## A computational survey of density and volume per atom in crystals that contain calcium

Calculated values of the density and volume per atom are presented for 18 crystals that contain calcium. The calculations were carried out with SevenNet at the SevenNet-0 level.

\begin{tabular}{lrrr}
\hline
crystal & structure & density (g/cm³) & volume per atom (Å³) \\
\hline
CaCdHg6S8 & P-42m & 6.073 & 27.6 \\
CaSi2 & fluorite & 2.206 & 24.2 \\
Sr3CaSi8 & R32 & 3.170 & 23.0 \\
CaZn2SbN & Pmmm & 5.503 & 18.5 \\
CaZn2Si2 & Imm2 & 4.085 & 18.5 \\
CaZn5 & P6/mmm & 5.679 & 17.9 \\
CaCo2Ge2 & I4/mmm & 6.121 & 16.5 \\
Ca3FeN3 & P6\_3/m & 3.239 & 16.0 \\
Ba2CaWO6 & I4/m & 6.376 & 15.5 \\
Ca2PbO4 & Pbam & 5.824 & 14.3 \\
Ca2MgZn3O6 & R3 & 3.909 & 14.0 \\
CaZrO3 & Cm & 4.423 & 13.5 \\
Ca2CuO3 & Immm & 4.160 & 12.8 \\
CaLaAlO4 & I4mm & 5.200 & 12.3 \\
CaMgO2 & Imma & 3.340 & 12.0 \\
CaV2O6 & Fm-3m & 3.720 & 11.8 \\
CaTiO3 & I4/mcm & 3.928 & 11.5 \\
CaGeO3 & cubic perovskite & 4.902 & 10.9 \\
\hline
\end{tabular}

- The density and the volume per atom do not appear to be related in any systematic way here.
- Density is obtained as the mean atomic mass over the volume per atom. Expressing these in u and Å³ respectively, a factor of 1.6605 converts the quotient to g/cm³.
- For CaCdHg6S8 and CaCo2Ge2, the density differs only slightly (6.073 g/cm³ versus 6.121 g/cm³), while the volume per atom differs clearly (27.6 Å³ versus 16.5 Å³).